Results for sheets that contain sulfur: interlayer binding energy and band gap

Using the unnamed code at the PBE+D3(BJ) level, the interlayer binding energy and band gap were computed for 7 sheets that contain sulfur, and the table below reports them.

```
crystal	form	binding energy of the two layers (J/m²)	band gap (eV)
TaS2	turned 180°, S over a hollow	0.548	0.00
GeSeS	parallel, Se over Ge	0.321	0.00
WSeS	turned 180°, S over a hollow	0.503	1.06
WS2	parallel, S over S	0.356	1.65
MnS2	turned 180°, S over Mn	0.352	0.00
SnS2	turned 180°, S over S	0.183	1.46
GaInTeS	turned 180°, S over Ga	0.293	1.02
```

Within this set of crystals, the interlayer binding energy does not depend on the band gap in any evident manner. Of the crystals in the table, TaS2 has the highest interlayer binding energy, at 0.548 J/m², and SnS2 the lowest interlayer binding energy, at 0.183 J/m².